For 6 crystals that contain silicon we computed the Poisson's ratio, elastic constant C12, elastic constant C11 and volume per atom with PBE in the unnamed plane-wave code, and the results are collected in the table. PBE usually gives volumes slightly larger than measured, and so densities that are slightly too low.

```
crystal          Poisson's ratio  C12 (GPa)  C11 (GPa)  volume per atom (Å³)
WSiAs (P4/nmm)            0.2948        146        227                  15.7
MgZnSiGeO6 (R3)           0.2882        140        370                   9.7
Si2PbN4 (I-42d)           0.2945        124        279                  12.1
ZrSiC2 (P3m1)             0.4050         91        270                  13.4
Si4SnC5 (I-4m2)           0.1845         25        433                  11.5
Na2CdSi (F-43m)           0.3033         24         50                  21.1
```

The largest volume per atom belongs to Na2CdSi (21.1 Å³), the smallest volume per atom to MgZnSiGeO6 (9.7 Å³). Crystals with a larger volume per atom tend to have a lower elastic constant C11, though this is not a strict rule. Compare Si4SnC5 with MgZnSiGeO6. Although Si4SnC5 has a larger volume per atom (11.5 Å³ versus 9.7 Å³), its elastic constant C11 is higher (433 GPa versus 370 GPa).